The table below lists the lattice parameter a and degree of spin polarisation near the Fermi level of 8 crystals with the Heusler structure that contain silver, calculated with PBE in VASP 6.6.1. The mean atomic mass follows from the formula of each crystal, so it is not a calculated result.

```
crystal,a (Å),degree of spin polarisation (%),mean atomic mass (u)
CoAg2Ru,6.27,70.28,94
TmYAg2,7.29,72.73,118
CoAg2Pb,6.71,83.27,120
TiGa2Ag,6.45,47.13,74
MnAg2Sn,6.70,34.70,97
AlCoAg2,6.24,67.95,75
CoAg2Sb,6.61,81.55,99
Co2AgSn,6.17,54.48,86
```

On the whole, the degree of spin polarisation near the Fermi level rises with the mean atomic mass: where the mean atomic mass is higher, the degree of spin polarisation near the Fermi level is mostly higher too. Not every pair fits. Take MnAg2Sn (mean atomic mass 97 u, degree of spin polarisation near the Fermi level 34.70 %) and AlCoAg2 (mean atomic mass 75 u, degree of spin polarisation near the Fermi level 67.95 %): MnAg2Sn has the higher mean atomic mass, yet its degree of spin polarisation near the Fermi level is lower. On average, the degree of spin polarisation near the Fermi level is 71.51 % for the 5 crystals that contain cobalt. For the remaining crystals it is 51.52 %.